Values of density of states near the Fermi level and formation energy for 16 crystals that contain gallium are given below. They were calculated with VASP 6.6.1 at the MS2 level.

```json
[
  {"crystal": "Y3GaO", "structure": "Pm-3m", "DOS within 0.2 eV of the Fermi level (states/eV per atom)": 0.551, "formation energy (eV/atom)": -1.50},
  {"crystal": "Al2Ga2PN3", "structure": "Pmm2", "DOS within 0.2 eV of the Fermi level (states/eV per atom)": 0.029, "formation energy (eV/atom)": -0.75},
  {"crystal": "Al3Ga2AsN4", "structure": "Imm2", "DOS within 0.2 eV of the Fermi level (states/eV per atom)": 0.110, "formation energy (eV/atom)": -0.75},
  {"crystal": "SrGa2Pd2", "structure": "I4/mmm", "DOS within 0.2 eV of the Fermi level (states/eV per atom)": 0.518, "formation energy (eV/atom)": -0.70},
  {"crystal": "Ga2Pt", "structure": "antifluorite", "DOS within 0.2 eV of the Fermi level (states/eV per atom)": 0.368, "formation energy (eV/atom)": -0.60},
  {"crystal": "ThGa2Ru2", "structure": "I4/mmm", "DOS within 0.2 eV of the Fermi level (states/eV per atom)": 0.416, "formation energy (eV/atom)": -0.52},
  {"crystal": "LiGa2Ru", "structure": "Heusler", "DOS within 0.2 eV of the Fermi level (states/eV per atom)": 0.406, "formation energy (eV/atom)": -0.37},
  {"crystal": "AlGaAsN", "structure": "R3m", "DOS within 0.2 eV of the Fermi level (states/eV per atom)": 0.123, "formation energy (eV/atom)": -0.29},
  {"crystal": "V3Ga", "structure": "Pm-3n", "DOS within 0.2 eV of the Fermi level (states/eV per atom)": 1.693, "formation energy (eV/atom)": -0.23},
  {"crystal": "Nb3Ga", "structure": "Pm-3n", "DOS within 0.2 eV of the Fermi level (states/eV per atom)": 1.459, "formation energy (eV/atom)": -0.22},
  {"crystal": "Ta3Ga", "structure": "Pm-3n", "DOS within 0.2 eV of the Fermi level (states/eV per atom)": 1.376, "formation energy (eV/atom)": -0.12},
  {"crystal": "GaInSb2", "structure": "C222", "DOS within 0.2 eV of the Fermi level (states/eV per atom)": 0.375, "formation energy (eV/atom)": 0.00},
  {"crystal": "GaAlSb2", "structure": "C222", "DOS within 0.2 eV of the Fermi level (states/eV per atom)": 0.347, "formation energy (eV/atom)": 0.01},
  {"crystal": "GaBSbN", "structure": "Pmn2_1", "DOS within 0.2 eV of the Fermi level (states/eV per atom)": 0.080, "formation energy (eV/atom)": 0.05},
  {"crystal": "GaInSbN", "structure": "Pmm2", "DOS within 0.2 eV of the Fermi level (states/eV per atom)": 0.278, "formation energy (eV/atom)": 0.09},
  {"crystal": "GaInAsN", "structure": "R3m", "DOS within 0.2 eV of the Fermi level (states/eV per atom)": 0.302, "formation energy (eV/atom)": 0.21}
]
```

For V3Ga the density of states near the Fermi level is 1.693 states/eV per atom, the highest value here. For Al2Ga2PN3 it is 0.029 states/eV per atom, the lowest value. For these crystals, the density of states near the Fermi level and the formation energy appear unrelated. Averaged over the 6 crystals that contain nitrogen, the density of states near the Fermi level is 0.154 states/eV per atom. Over the remaining crystals it is 0.751 states/eV per atom. The density of states near the Fermi level drops at each step down the group in the series V3Ga 1.693 states/eV per atom, Nb3Ga 1.459 states/eV per atom, Ta3Ga 1.376 states/eV per atom.